# Electron affinity and band gap across sheets that contain bismuth

The numbers below are calculated, not measured. They give electron affinity and band gap for 7 sheets that contain bismuth, from PBE+D3 runs in SIESTA 5.4.2.

\begin{tabular}{lrrr}
\hline
crystal & form & electron affinity (eV) & band gap (eV) \\
\hline
Bi2S3 & parallel, S over a deeper S & 5.5 & 0.71 \\
Bi2Sb2Te3Se3 & 2 layers & 4.7 & 0.41 \\
Bi2Te2Se & single layer & 4.5 & 0.96 \\
InBiBr6 & single layer & 4.4 & 2.70 \\
LaBiS2O & single layer & 4.3 & 0.92 \\
BiBr3 & single layer & 4.3 & 2.95 \\
CdBiClO2 & single layer & 3.5 & 3.15 \\
\hline
\end{tabular}

- There is a rough inverse trend. A larger electron affinity mostly comes with a smaller band gap.
- It doesn't hold for every pair. InBiBr6 has an electron affinity of 4.4 eV and LaBiS2O one of 4.3 eV. Still, the band gap of InBiBr6 (2.70 eV) is larger than that of LaBiS2O (0.92 eV).
- The largest band gap in the table belongs to CdBiClO2 (3.15 eV). The smallest belongs to Bi2Sb2Te3Se3 (0.41 eV).